Maximum atomic spin moment and change in volume per atom in a set of point defects in crystals that contain oxygen

The table gives calculated maximum atomic spin moment and change in volume per atom for 11 point defects in crystals that contain oxygen. The calculations were done in VASP at the PBE level.

```json
[
  {"crystal": "La2O3", "crystal structure": "P-3m1", "defect": "N-doped, +1% biaxial strain in the (0001) plane, cell of 30 atoms", "max. spin moment of an atom (μB)": 0.5, "change in volume (%)": 0.4},
  {"crystal": "MnNiO3", "crystal structure": "R-3", "defect": "12.5% Mg", "max. spin moment of an atom (μB)": 2.9, "change in volume (%)": -0.5},
  {"crystal": "Ti3NiO6", "crystal structure": "R3", "defect": "16.7% N", "max. spin moment of an atom (μB)": 1.0, "change in volume (%)": 0.8},
  {"crystal": "ZnCdO2", "crystal structure": "R3m", "defect": "7.14% P", "max. spin moment of an atom (μB)": 0.2, "change in volume (%)": 3.5},
  {"crystal": "CaMoO4", "crystal structure": "I4_1/a", "defect": "6.25% N", "max. spin moment of an atom (μB)": 0.5, "change in volume (%)": 0.7},
  {"crystal": "SiO2", "crystal structure": "P4_12_12", "defect": "B-doped, cell of 24 atoms", "max. spin moment of an atom (μB)": 0.2, "change in volume (%)": -5.9},
  {"crystal": "AlBO3", "crystal structure": "R-3c", "defect": "4.17% P", "max. spin moment of an atom (μB)": 0.4, "change in volume (%)": 5.3},
  {"crystal": "TaCrO4", "crystal structure": "Cmmm", "defect": "Nb-doped, cell of 24 atoms", "max. spin moment of an atom (μB)": 2.8, "change in volume (%)": -0.3},
  {"crystal": "MgZnO2", "crystal structure": "P-4m2", "defect": "12.5% Au", "max. spin moment of an atom (μB)": 0.3, "change in volume (%)": 2.0},
  {"crystal": "V2Zn3O8", "crystal structure": "Cmce", "defect": "Al-doped, cell of 26 atoms", "max. spin moment of an atom (μB)": 0.3, "change in volume (%)": -2.3},
  {"crystal": "SnSiO4", "crystal structure": "Cmmm", "defect": "12.5% N, +3% biaxial strain in the (010) plane", "max. spin moment of an atom (μB)": 0.6, "change in volume (%)": 0.7}
]
```

AlBO3 with 4.17% P comes out with the largest change in volume per atom in the table, 5.3 %, while B-doped SiO2 has the smallest, -5.9 %. Comparing the change in volume per atom with the maximum atomic spin moment does not show a clear pattern for these crystals.